The table lists density, elastic constant C33 and elastic constant C13 for 11 crystals of space group P-4m2 that contain nitrogen. All values were calculated with PET-OMat-S in UPET.

| crystal | density (g/cm³) | C33 (GPa) | C13 (GPa) |
|---|---|---|---|
| V3Ga2Co3N2 | 7.3 | 312.69 | 106.18 |
| Zr8N5 | 6.8 | 247.51 | 98.29 |
| V3Ga2Fe3N2 | 7.0 | 286.90 | 71.60 |
| Ga2AsN | 5.5 | 144.42 | 54.05 |
| Cu3Ag3N2 | 6.6 | 164.70 | 43.32 |
| In6Sb5N | 5.6 | 55.38 | 33.56 |
| Li12WMoN8 | 3.6 | 156.55 | 31.59 |
| NaVCuN2 | 4.0 | 102.47 | 28.62 |
| CsVCuN2 | 5.2 | 107.82 | 25.50 |
| RbCrCuN2 | 4.7 | 111.44 | 24.67 |
| RbVCuN2 | 4.6 | 111.54 | 23.52 |

For elastic constant C33, V3Ga2Co3N2 leads with 312.69 GPa. In6Sb5N comes last with 55.38 GPa. Sorting by elastic constant C13 roughly sorts by elastic constant C33 too. The crystals with a higher elastic constant C13 mostly show a higher elastic constant C33. Not every pair fits. For In6Sb5N, the elastic constant C13 is 33.56 GPa, higher than the 23.52 GPa of RbVCuN2. Its elastic constant C33 of 55.38 GPa is lower than the 111.54 GPa of RbVCuN2. The tendency also breaks for NaVCuN2 and RbCrCuN2. NaVCuN2 leads in elastic constant C13 with 28.62 GPa to 24.67 GPa. Its elastic constant C33 of 102.47 GPa is nonetheless lower than the 111.44 GPa found for RbCrCuN2. A mean elastic constant C33 of 248.00 GPa holds for the 3 crystals that contain gallium. The remaining ones average 132.18 GPa.